Results for point defects in crystals that contain vanadium: maximum atomic spin moment and gap between filled and empty levels

We report the calculated maximum atomic spin moment and gap between filled and empty levels of 7 point defects in crystals that contain vanadium. All values come from HSE06 runs in VASP 6.6.1. All structures had been relaxed with PBE prior to these calculations.

```
crystal,crystal structure,defect,max. spin moment of an atom (μB),gap between filled and empty levels (eV)
VAlO4,P6_3mc,"Zn-doped, cell of 36 atoms",0.10,0.1
Mg2VBiO6,Pnma,"V vacancy, cell of 39 atoms",0.49,2.4
ZrV2H2O6,–,"V vacancy, sheet, cell of 32 atoms",0.53,2.4
CaV2O6,C2/m,25% Mo,0.66,0.9
V2MoO8,–,"Hf-doped, sheet, cell of 33 atoms",0.74,2.8
TiV2MoO10,P4mm,10% Cl,0.76,1.2
MgV2O6,C2/m,"V vacancy, cell of 26 atoms",0.85,0.6
```

Knowing the gap between filled and empty levels of a crystal in this table says little about its maximum atomic spin moment. The largest maximum atomic spin moment belongs to the V vacancy in MgV2O6 (0.85 μB), the smallest to Zn-doped VAlO4 (0.10 μB).